The table lists the density and lattice parameter a of 7 crystals of space group P4/nmm that contain silicon, calculated with SevenNet-0 in SevenNet.

```
crystal,density (g/cm³),a (Å)
Th2SiGeTe2,8.374,4.2011
ThIr2Si2,12.720,4.1836
YTiSi,4.406,4.0373
CaMnSi,3.499,3.9844
YMnSi,5.172,3.9158
Mn2Al2SiGe,5.056,3.8792
TaWSi4,9.220,3.2650
```

No clear link between density and lattice parameter a appears in these data.